Values of Young's modulus, Poisson's ratio and bulk modulus in crystals of space group R-3m

For 8 crystals of space group R-3m, the table reports the Young's modulus, Poisson's ratio and bulk modulus as calculated with SevenNet-l3i5 in SevenNet 0.13.0.

| crystal | Young's modulus (GPa) | Poisson's ratio | bulk modulus (GPa) |
|---|---|---|---|
| InCd2N | 40.53 | 0.3796 | 56.12 |
| AlCuTe2 | 59.46 | 0.3319 | 58.96 |
| NaSbO2 | 89.42 | 0.2887 | 70.53 |
| Gd2SeO | 118.10 | 0.3192 | 108.88 |
| MgZnO2 | 174.28 | 0.3199 | 161.32 |
| YInN2 | 197.70 | 0.3046 | 168.59 |
| NiO | 209.15 | 0.2808 | 159.01 |
| Nb2VB6 | 387.19 | 0.2828 | 297.13 |

InCd2N shows the highest Poisson's ratio in the table, at 0.3796, while NiO shows the lowest Poisson's ratio, at 0.2808. As a rule, the Young's modulus is lower where the Poisson's ratio is higher, with some exceptions. One exception involves MgZnO2 and NaSbO2. The Poisson's ratio of MgZnO2 (0.3199) exceeds that of NaSbO2 (0.2887), while its Young's modulus (174.28 GPa) is higher than that of NaSbO2 (89.42 GPa). The Poisson's ratio hardly differs between NiO and Nb2VB6, at 0.2808 and 0.2828, while the Young's modulus differs clearly, at 209.15 GPa and 387.19 GPa.